The table lists the layer spacing and energy above the bulk of 11 sheets that contain selenium, calculated with MACE-MPA-0+D3(BJ) in MACE.

```
crystal          form  layer spacing (Å)  energy above the bulk (J/m²)
AgSbP2Se6    2 layers               6.73                         0.326
GaSe         4 layers               8.04                         0.341
SiSeS        3 layers               6.00                         0.378
InBiSe3      3 layers               9.40                         0.380
Hf2SeS3      3 layers               5.82                         0.419
BiSb3Te4Se2  2 layers               9.89                         0.437
GaTlTeSe     4 layers               8.55                         0.446
ZrHf2Se6     4 layers               6.05                         0.470
HfSe2        2 layers               6.08                         0.479
WMoSe4       4 layers               6.59                         0.516
WTeSe        3 layers               6.58                         0.687
```

- AgSbP2Se6 shows the lowest energy above the bulk, 0.326 J/m², and WTeSe the highest, 0.687 J/m².
- Sorting by the energy above the bulk leaves the layer spacing without any clear pattern.
- Nearly equal energies above the bulk, 0.378 J/m² for SiSeS and 0.380 J/m² for InBiSe3, come with layer spacings that differ clearly, 6.00 Å and 9.40 Å.